## The band gaps of crystals of space group Cmmm that contain oxygen from calculation

I ran PBE0@PBE calculations in GPAW for 12 crystals of space group Cmmm that contain oxygen, and the table gives their band gaps. For the structures, I used the result of a relaxation with r2SCAN done before these runs. I did not calculate the mean atomic mass. It comes directly from the chemical formula.

| crystal | mean atomic mass (u) | band gap (eV) |
|---|---|---|
| SiGeO4 | 27.5 | 6.0 |
| SnSiO4 | 35.1 | 4.9 |
| WSO6 | 39.0 | 3.5 |
| SrCaZr2O6 | 40.6 | 5.9 |
| WMoO6 | 47.0 | 2.5 |
| BaSrZr2O6 | 50.3 | 5.7 |
| WTeO6 | 50.9 | 3.6 |
| ZrHfO4 | 55.6 | 6.4 |
| Hf2GeSnO8 | 56.4 | 4.6 |
| SrZr2PbO6 | 57.3 | 5.0 |
| ZrHf3O8 | 62.9 | 6.1 |
| Ta2O5 | 63.1 | 4.7 |

The mean atomic mass does not follow the band gap in any clear way here. SiGeO4 and ZrHf3O8 have nearly the same band gap (6.0 eV and 6.1 eV) but clearly different values of the mean atomic mass (27.5 u and 62.9 u).